The table holds the Drude plasma energy, density of states near the Fermi level, basal-plane product of resistivity and mean free path and maximum atomic spin moment of 16 crystals of space group P-6m2. All values are my own calculations with PBE, run in VASP 6.6.1.

```
crystal  Drude plasma energy (eV)  DOS within 0.2 eV of the Fermi level (states/eV per atom)  basal-plane product of resistivity and mean free path (×10⁻¹⁶ Ω m²)  max. spin moment of an atom (μB)
Fe2CoPd                       5.4                                                        1.3                                                                6.114                               2.7
CoRu2Mo                       6.1                                                        1.1                                                                5.735                               1.3
TaVC2                         5.3                                                        0.6                                                               11.337                               0.5
Co2CuRu                       5.5                                                        1.0                                                                6.444                               1.3
Ni2CuPt                       5.7                                                        1.4                                                                6.399                               0.6
Ni3Pt                         6.0                                                        2.1                                                                5.303                               0.7
Fe3Pd                         5.4                                                        1.2                                                                7.078                               2.7
CrW2N3                        3.9                                                        0.8                                                               10.571                               1.7
MnCo3                         5.6                                                        1.4                                                                4.877                               1.6
Ni3Pd                         5.9                                                        2.1                                                                5.184                               0.7
InCo2Sb                       5.4                                                        0.8                                                                8.451                               0.9
Co3Ru                         5.7                                                        1.2                                                                5.551                               1.7
Co3Rh                         5.9                                                        1.0                                                                6.618                               1.8
NiCuPt2                       5.7                                                        1.4                                                                5.721                               0.8
Co3Pd                         5.8                                                        1.0                                                                6.964                               1.8
Ti2TaN3                       3.2                                                        0.6                                                               11.102                               0.4
```

There is a tendency for the basal-plane product of resistivity and mean free path to be smaller in crystals whose density of states near the Fermi level is higher, but it does not hold for every pair. Compare Ni2CuPt with Co3Ru: the first has the higher density of states near the Fermi level (1.4 states/eV per atom against 1.2 states/eV per atom) and still the larger basal-plane product of resistivity and mean free path (6.399 ×10⁻¹⁶ Ω m² against 5.551 ×10⁻¹⁶ Ω m²).

Fe3Pd and Co2CuRu likewise break the pattern. Of the two, Fe3Pd has the higher density of states near the Fermi level, 1.2 states/eV per atom against 1.0 states/eV per atom for Co2CuRu. Even so, the basal-plane product of resistivity and mean free path I obtained for Fe3Pd, 7.078 ×10⁻¹⁶ Ω m², is larger than the 6.444 ×10⁻¹⁶ Ω m² of Co2CuRu. Averaged over the 4 crystals that contain nickel, the basal-plane product of resistivity and mean free path is 5.652 ×10⁻¹⁶ Ω m². For the rest it is 7.570 ×10⁻¹⁶ Ω m².